Results for crystals of space group P3m1 that contain silver: formation energy and elastic constant C33

Calculations were carried out with UPET at the PET-OMat-S level for 9 crystals of space group P3m1 that contain silver. The formation energy and elastic constant C33 obtained are listed below.

```
crystal   formation energy (eV/atom)  C33 (GPa)
AgGaS2                         -0.37      158.8
Al3NiAg                        -0.31      219.8
K3NaAg8                        -0.03       47.7
Al2Cu3Ag                       -0.03      201.0
AlCuAg2                        -0.03      166.8
Ga2Cu3Ag                        0.03      157.6
In2Cu3Ag                        0.19      185.1
Ni2AgRh                         0.20      266.6
Co5Ag6Au                        0.25      173.7
```

No clear relation between the formation energy and the elastic constant C33 is apparent in this table.